For 6 crystals of space group Pmmm, the density, lattice parameter b and mean nearest-neighbour distance were calculated with GFN1-xTB, using tblite 0.8.0, and the results are collected in the table. The mean atomic mass is given for reference and is obtained from the formula alone.

| crystal | density (g/cm³) | b (Å) | mean nearest-neighbour distance (Å) | mean atomic mass (u) |
|---|---|---|---|---|
| Al2AsP | 3.9 | 5.10 | 2.5317 | 40.0 |
| Ti2CN | 5.3 | 4.23 | 2.0853 | 30.4 |
| Ti4CN3 | 5.4 | 4.21 | 2.0876 | 30.7 |
| V4CN3 | 6.4 | 4.07 | 2.0284 | 32.2 |
| Ti3MoN4 | 6.7 | 4.14 | 2.0482 | 36.9 |
| HfTi3C2N2 | 7.7 | 4.22 | 2.1050 | 46.8 |

The lattice parameter b and the mean nearest-neighbour distance move mostly in the same direction: a larger lattice parameter b usually goes with a larger mean nearest-neighbour distance. Ti2CN and Ti4CN3 go against this tendency: Ti2CN has the larger lattice parameter b (4.23 Å against 4.21 Å), yet its mean nearest-neighbour distance is smaller, 2.0853 Å against 2.0876 Å. In the mean nearest-neighbour distance column, the top value is found for Al2AsP and the bottom value for V4CN3, 2.5317 Å and 2.0284 Å respectively.